### Crystals of space group Imm2 that contain arsenic: density and mean nearest-neighbour distance

The table lists the density and mean nearest-neighbour distance of 14 crystals of space group Imm2 that contain arsenic, calculated with MACE-MPA-0 in MACE 0.3.16. Mean atomic masses come directly from the formulas, not from the calculations.

| crystal | density (g/cm³) | mean atomic mass (u) | mean nearest-neighbour distance (Å) |
|---|---|---|---|
| AlIn2AsN2 | 5.7 | 59.93 | 2.0867 |
| GaIn2Sb2As | 5.4 | 102.97 | 2.7052 |
| Ga3Sb2As | 5.3 | 87.94 | 2.5633 |
| Ga2BAs3 | 5.1 | 62.50 | 2.2584 |
| AlIn2As3 | 4.9 | 80.23 | 2.5448 |
| AlGa2Sb2As | 4.9 | 80.81 | 2.5937 |
| In5AsP4 | 4.7 | 77.29 | 2.5920 |
| Al3Ga2AsN4 | 4.5 | 35.13 | 1.9921 |
| AlIn2AsP2 | 4.3 | 65.58 | 2.4651 |
| Ga5AsP4 | 4.2 | 54.74 | 2.3909 |
| Ga7AsP6 | 4.2 | 53.49 | 2.3889 |
| CsRbAl2As2O7 | 3.6 | 41.09 | 1.9808 |
| Al4InAs2P3 | 3.4 | 46.55 | 2.4229 |
| AlB4AsP4 | 3.3 | 26.90 | 2.0195 |

The mean atomic mass and the mean nearest-neighbour distance tend to rise together: where the mean atomic mass is higher, the mean nearest-neighbour distance is usually larger. The tendency does not hold for AlIn2AsN2 and Al4InAs2P3. With a mean atomic mass of 59.93 u against 46.55 u, AlIn2AsN2 still has a mean nearest-neighbour distance of 2.0867 Å, which is smaller than the 2.4229 Å of Al4InAs2P3. Of all entries, GaIn2Sb2As reaches the largest mean nearest-neighbour distance with 2.7052 Å, while CsRbAl2As2O7 stays at 1.9808 Å, the smallest value listed.